### Computed density of states near the Fermi level, distance to the site's neighbours and maximum atomic spin moment for a set of point defects in crystals that contain vanadium

Below are 8 point defects in crystals that contain vanadium with their density of states near the Fermi level, distance to the site's neighbours and maximum atomic spin moment. All values were calculated with r2SCAN using VASP.

```
crystal,crystal structure,defect,DOS within 0.4 eV of the Fermi level (states/eV per atom),mean distance to neighbours (Å),max. spin moment of an atom (μB)
VO2,P4_2/mnm,12.5% W,0.35,1.9214,1.5
TiVSi2,Cmmm,"Mn-doped, cell of 32 atoms",0.63,2.6515,2.9
V3WO8,Pmm2,6.25% N,0.26,1.8819,1.4
VMoO5,P4/n,10% N,0.04,1.5828,0.9
VPbO3,P4mm,4.17% N,0.10,1.6254,1.0
NbVO4,P-42_1m,6.25% H,0.21,2.1132,2.0
Li2HfVO4,P4/mmm,25% Ag,0.16,2.2967,2.2
Ti2VN3,I4/mmm,"Fe-doped, cell of 30 atoms",0.40,2.1355,3.3
```

Of all entries, Fe-doped Ti2VN3 has the largest maximum atomic spin moment, at 3.3 μB, and VMoO5 with 10% N the smallest, at 0.9 μB. On the whole, sorting by distance to the site's neighbours also sorts by maximum atomic spin moment, with some departures. Mn-doped TiVSi2 goes against this: its distance to the site's neighbours is larger than that of Fe-doped Ti2VN3 (2.6515 Å against 2.1355 Å), yet its maximum atomic spin moment is smaller (2.9 μB against 3.3 μB).